# Debye temperature, volume per atom and bulk modulus for a set of crystals that contain sulfur

The table below lists the Debye temperature, volume per atom and bulk modulus of 11 crystals that contain sulfur, as calculated with PET-MAD-S 1.6 in UPET.

| crystal | structure | elastic Debye temperature (K) | volume per atom (Å³) | bulk modulus (GPa) |
|---|---|---|---|---|
| Ta2S5 | I4/mmm | 257.6 | 33.79 | 63.13 |
| Cd4HgTe4S | Imm2 | 153.3 | 33.15 | 39.93 |
| Cd4Hg2Te4SeS | C2 | 151.1 | 32.56 | 41.69 |
| In2TeS2 | I4_1md | 173.1 | 31.76 | 18.95 |
| Y4P2Se2S | P-42m | 176.0 | 31.13 | 50.12 |
| In4Se5S | P1 | 175.0 | 28.83 | 25.09 |
| Mg4TeSe2S | I-42m | 261.0 | 27.03 | 46.60 |
| CaAl4PbS8 | P422 | 326.1 | 22.66 | 42.38 |
| Mg2ZnCdS4 | Cm | 302.4 | 22.53 | 62.50 |
| WS2O | P6/mmm | 431.7 | 22.30 | 107.17 |
| BaSrCu2S2F2 | P4mm | 307.8 | 17.84 | 67.86 |

Of the crystals listed, WS2O has the highest Debye temperature, at 431.7 K, and Cd4Hg2Te4SeS the lowest Debye temperature, at 151.1 K. In general, the volume per atom decreases as the Debye temperature increases, although the correspondence is not strict. Ta2S5 departs from this trend. Its Debye temperature is higher than that of In2TeS2 (257.6 K against 173.1 K), yet its volume per atom is larger (33.79 Å³ against 31.76 Å³). The 4 crystals that contain tellurium have a mean Debye temperature of 184.6 K, compared with 282.4 K for the remainder.